**Density of states near the Fermi level and work function of films that contain nickel from calculation**

For 16 films that contain nickel, the table reports density of states near the Fermi level and work function. All entries come from optB88-vdW calculations run in SIESTA. Relaxation of the structures had been done with PBE ahead of these runs.

```json
[
  {"crystal": "AlNiAg(110)", "crystal structure": "I4mm", "film": "8.5 Å", "DOS within 0.2 eV of the Fermi level (states/eV per atom)": 0.5, "work function (eV)": 4.65},
  {"crystal": "CoNiSi4(100)", "crystal structure": "C2/m", "film": "18.6 Å", "DOS within 0.2 eV of the Fermi level (states/eV per atom)": 0.2, "work function (eV)": 4.97},
  {"crystal": "Ni2SiGe(100)", "crystal structure": "Pmn2_1", "film": "6.8 Å", "DOS within 0.2 eV of the Fermi level (states/eV per atom)": 0.4, "work function (eV)": 4.59},
  {"crystal": "Al2Ni(010)", "crystal structure": "P2_1/m", "film": "4.2 Å", "DOS within 0.2 eV of the Fermi level (states/eV per atom)": 0.5, "work function (eV)": 4.26},
  {"crystal": "Ni3P2Cl2(010)", "crystal structure": "C2/m", "film": "4.7 Å", "DOS within 0.2 eV of the Fermi level (states/eV per atom)": 0.8, "work function (eV)": 4.86},
  {"crystal": "NiPtTe2(10-10)", "crystal structure": "P-3m1", "film": "10.8 Å", "DOS within 0.2 eV of the Fermi level (states/eV per atom)": 0.6, "work function (eV)": 4.75},
  {"crystal": "Ni3Sn4(110)", "crystal structure": "C2/m", "film": "11.6 Å", "DOS within 0.2 eV of the Fermi level (states/eV per atom)": 0.6, "work function (eV)": 4.38},
  {"crystal": "AlNi2As(010)", "crystal structure": "Pmc2_1", "film": "5.7 Å", "DOS within 0.2 eV of the Fermi level (states/eV per atom)": 0.6, "work function (eV)": 4.74},
  {"crystal": "FeNi4(100)", "crystal structure": "C2/m", "film": "7.2 Å", "DOS within 0.2 eV of the Fermi level (states/eV per atom)": 1.4, "work function (eV)": 4.74},
  {"crystal": "Ni3Ir(11-20)", "crystal structure": "R-3m", "film": "6.5 Å", "DOS within 0.2 eV of the Fermi level (states/eV per atom)": 1.9, "work function (eV)": 4.51},
  {"crystal": "MnFeNi2(110)", "crystal structure": "Pmmm", "film": "8.3 Å", "DOS within 0.2 eV of the Fermi level (states/eV per atom)": 0.8, "work function (eV)": 4.48},
  {"crystal": "Ni3Sn(0001)", "crystal structure": "P6_3/mmc", "film": "4.3 Å", "DOS within 0.2 eV of the Fermi level (states/eV per atom)": 1.5, "work function (eV)": 4.70},
  {"crystal": "CoNiSiGe(001)", "crystal structure": "P2_1/m", "film": "5.9 Å", "DOS within 0.2 eV of the Fermi level (states/eV per atom)": 0.7, "work function (eV)": 4.43},
  {"crystal": "NiRe3(0001)", "crystal structure": "P6_3/mmc", "film": "4.4 Å", "DOS within 0.2 eV of the Fermi level (states/eV per atom)": 1.3, "work function (eV)": 5.08},
  {"crystal": "Ti3Ni2Mo5(010)", "crystal structure": "–", "film": "12 Å, Ni at the surface", "DOS within 0.2 eV of the Fermi level (states/eV per atom)": 1.3, "work function (eV)": 4.02},
  {"crystal": "NiMoP2(10-10)", "crystal structure": "P6_3/mmc", "film": "14.5 Å", "DOS within 0.2 eV of the Fermi level (states/eV per atom)": 0.4, "work function (eV)": 4.94}
]
```

In this set, knowing the work function of a crystal says little about its density of states near the Fermi level. For AlNi2As(010) and Ni3Sn(0001), the work function hardly differs (4.74 eV against 4.70 eV), while the density of states near the Fermi level does (0.6 states/eV per atom against 1.5 states/eV per atom).